### Worked example on crystals of two elements: mean nearest-neighbour distance and Fermi velocity

Using VASP 6.6.1 with rVV10, the mean nearest-neighbour distance and Fermi velocity were calculated for each of 12 crystals of two elements, and the table records the results.

\begin{tabular}{lrrr}
\hline
crystal & structure & mean nearest-neighbour distance (Å) & mean Fermi velocity (×10⁵ m/s) \\
\hline
CuO & P4/nmm & 1.9676 & 4.661 \\
WS3 & ReO3 type & 2.3555 & 5.015 \\
AlCo & CsCl type & 2.4763 & 2.785 \\
FeNi & WC type & 2.5239 & 3.136 \\
Al2Pt & I4/mmm & 2.6192 & 9.507 \\
RhTe2 & CdI2 type & 2.7041 & 5.560 \\
TiAl2 & Immm & 2.7754 & 3.187 \\
NbW & CsCl type & 2.8264 & 7.290 \\
TiAg & P4/nmm & 2.8661 & 3.772 \\
TaNb & CsCl type & 2.8920 & 5.371 \\
AlGa & P4/mmm & 2.8971 & 14.468 \\
ZrIn & P4/nmm & 3.0414 & 3.013 \\
\hline
\end{tabular}

In this set, the mean nearest-neighbour distance ranged from 1.9676 Å for CuO to 3.0414 Å for ZrIn. In this table, the Fermi velocity and the mean nearest-neighbour distance showed no clear relation to each other.